# Computed minimum direct gap and ionisation energy of selected films with (110) faces

The minimum direct gap and ionisation energy of 7 films with (110) faces were obtained from PBE+D3 calculations performed with Quantum ESPRESSO and are collected in the table. Structural relaxation had been performed with PBEsol before the calculations reported here.

```
crystal	crystal structure	film	minimum direct gap (eV)	ionisation energy (eV)
InAs(110)	zinc blende	6.5 Å	0.88	4.9
LiH(110)	rock salt	14.1 Å	3.03	4.3
MgGeAs2(110)	I-42d	10.6 Å	0.93	5.2
AgCl(110)	rock salt	9.6 Å	0.99	5.4
GeSn(110)	zinc blende	10.8 Å, H-capped	0.55	4.4
AlAs(110)	zinc blende	16.1 Å	1.55	5.3
SnSe2(110)	I-42d	10.2 Å	1.13	5.9
```

The minimum direct gap ranges from 0.55 eV for GeSn(110) to 3.03 eV for LiH(110). For the crystals listed, the ionisation energy does not follow the minimum direct gap in any evident way.